# Crystals of space group Pmmn that contain aluminium and their calculated density, mean nearest-neighbour distance and lattice parameter c

The table below lists the density, mean nearest-neighbour distance and lattice parameter c of 6 crystals of space group Pmmn that contain aluminium, as calculated with PBEsol in the unnamed code. The mean atomic mass is given for reference. It is determined by the formula rather than by the calculations.

| crystal | density (g/cm³) | mean nearest-neighbour distance (Å) | mean atomic mass (u) | c (Å) |
|---|---|---|---|---|
| AlAg | 6.950 | 2.69 | 67.4 | 5.45 |
| AlCu | 5.702 | 2.49 | 45.3 | 5.12 |
| AlSb | 5.302 | 2.79 | 74.4 | 6.40 |
| Ti3Al | 4.367 | 2.77 | 42.6 | 5.05 |
| ScAlN2 | 4.239 | 2.07 | 25.0 | 5.99 |
| Li2VAlO4 | 3.341 | 1.87 | 19.5 | 5.90 |

A general tendency may be observed here: the higher the mean atomic mass, the larger, as a rule, the mean nearest-neighbour distance. Consider, as a counterexample, AlAg and Ti3Al. The mean atomic mass is 67.4 u for AlAg and 42.6 u for Ti3Al, whereas the mean nearest-neighbour distance is 2.69 Å and 2.77 Å, so the mean nearest-neighbour distance of AlAg is smaller despite its higher mean atomic mass. Among these crystals, AlSb has the largest mean nearest-neighbour distance and Li2VAlO4 the smallest.